**Table: net spin moments per atom, crystals that contain iron**

Calculated net spin moments per atom for 13 crystals that contain iron (WC, GPAW 26.7.0). All crystal structures had first been relaxed with PBEsol. The mean atomic mass needs no calculation beyond the formula.

| crystal | net moment per atom (μB) | mean atomic mass (u) |
|---|---|---|
| TlFe3Te3 (P6_3/m) | 0.864 | 107.8 |
| Fe6AuSn4 (R-3m) | 1.145 | 91.5 |
| Fe2NiPt (Pmmm) | 1.582 | 91.4 |
| Fe3Co3Ni3PdPt2 (Pm) | 1.312 | 84.7 |
| Fe3Ni2Pt (Cmmm) | 1.589 | 80.0 |
| RbFeBr4 (P4/mmm) | 0.000 | 76.8 |
| Fe9Ni2Pt (P4/mmm) | 2.069 | 67.9 |
| Fe2SiSn (P-6m2) | 0.541 | 64.6 |
| FeCo5 (P-62m) | 1.683 | 58.4 |
| FeCo4 (C2/m) | 1.775 | 58.3 |
| Fe2SiGe (P-6m2) | 0.565 | 53.1 |
| Ti2FeS4 (spinel) | 0.000 | 40.0 |
| Mg3FeSi2O8 (Pmc2_1) | 0.286 | 22.4 |

Averaged over the 4 crystals that contain platinum, the net spin moment per atom is 1.638 μB. The remaining crystals average 0.762 μB. Sorting by mean atomic mass does not put the net spin moment per atom in any recognisable order.